**Crystals that contain nitrogen compared by formation energies**

For 9 crystals that contain nitrogen, the formation energies below were calculated with r2SCAN+rVV10 in the unnamed plane-wave code. The mean atomic mass is not a calculated result. It follows from the formula.

| crystal | structure | mean atomic mass (u) | formation energy (eV/atom) |
|---|---|---|---|
| ZnGe4PbN2 | P-6m2 | 73.89 | 0.38 |
| ZnSn4PbN2 | P-6m2 | 96.93 | 0.33 |
| ZnSi4PbN2 | P-6m2 | 51.62 | 0.17 |
| InB2N3 | P-6m2 | 29.74 | 0.05 |
| ScB2N3 | P-6m2 | 18.10 | -0.41 |
| AlB2N3 | P-6m2 | 15.10 | -0.64 |
| BaPbNCl | Pmm2 | 98.50 | -0.78 |
| Ta2CN | Cmc2_1 | 96.98 | -0.89 |
| Ti4ZnPbN2 | P-6m2 | 61.51 | -1.11 |

The formation energy ranges from -1.11 eV/atom for Ti4ZnPbN2 to 0.38 eV/atom for ZnGe4PbN2. In this table, formation energy and mean atomic mass show no clear relation. Across ZnSi4PbN2 0.17 eV/atom, ZnGe4PbN2 0.38 eV/atom, ZnSn4PbN2 0.33 eV/atom, where one element moves down its group, the formation energy shows no steady trend.